Calculated defect formation energy, density of states near the Fermi level and maximum shift of a host atom for point defects in crystals that contain oxygen

This entry collects defect formation energy, density of states near the Fermi level and maximum shift of a host atom of 7 point defects in crystals that contain oxygen, each obtained with PBE in CP2K.

```
crystal    crystal structure                                     defect  defect formation energy (eV)  DOS within 0.4 eV of the Fermi level (states/eV per atom)  max. shift of a host atom (Å)
Ba2TiTaO6             P4/mmm               Ba vacancy, cell of 29 atoms                         3.156                                                       0.14                           0.22
ReTcO6                P4/mmm        Re-on-Tc antisite, cell of 32 atoms                        -1.611                                                       0.26                           0.03
SrCaRu2O6               Amm2  O vacancy (site 2 of 4), cell of 29 atoms                         3.830                                                       0.71                           0.11
ReWO6                 P4/mmm           H interstitial, cell of 33 atoms                         1.835                                                       0.19                           0.14
La2BiO2               I4/mmm               Bi vacancy, cell of 24 atoms                         1.309                                                       0.22                           0.14
TiIrO4                  Cmmm               Ti vacancy, cell of 23 atoms                         9.009                                                       0.55                           0.20
Sr2CuO3                 Immm               Sr vacancy, cell of 29 atoms                         5.538                                                       0.15                           0.22
```

Crystals with a larger maximum shift of a host atom mostly have a lower density of states near the Fermi level, though not without exception. The tendency does not hold for the Ti vacancy in TiIrO4 and the H interstitial in ReWO6. With a larger maximum shift of a host atom (0.20 Å against 0.14 Å), the Ti vacancy in TiIrO4 still has a higher density of states near the Fermi level (0.55 states/eV per atom against 0.19 states/eV per atom). All defects are in the neutral state. Their energies refer to exchange of atoms with the pure elements.